### Calculated net spin moment per atom, electron affinity and ionisation energy for films with (001) faces

This entry collects the net spin moment per atom, electron affinity and ionisation energy of 6 films with (001) faces. All values come from PBEsol calculations run in VASP.

\begin{tabular}{lrrrrr}
\hline
crystal & crystal structure & film & net moment per atom (μB) & electron affinity (eV) & ionisation energy (eV) \\
\hline
MnF2(001) & rutile & 5.0 Å & 1.7 & 3.08 & 4.596 \\
MnWO4(001) & P2/c & 5.0 Å & 0.8 & 4.18 & 5.810 \\
V4GaS8(001) & F-43m & 4.8 Å & 0.2 & 5.20 & 5.238 \\
CrO2(001) & P4\_2/mnm & 5.8 Å & 0.7 & 5.60 & 6.160 \\
NiWO4(001) & P2/c & 7.3 Å & 0.3 & 6.04 & 6.306 \\
LiCu2F5(001) & Cmcm & 4.9 Å & 0.2 & 7.26 & 7.473 \\
\hline
\end{tabular}

Sorting the table by net spin moment per atom shows the electron affinity changing in the opposite direction in most cases, if not in all. Among the crystals that break the pattern are NiWO4(001) and V4GaS8(001), where a larger net spin moment per atom for NiWO4(001) (0.3 μB against 0.2 μB) goes with a larger electron affinity (6.04 eV against 5.20 eV).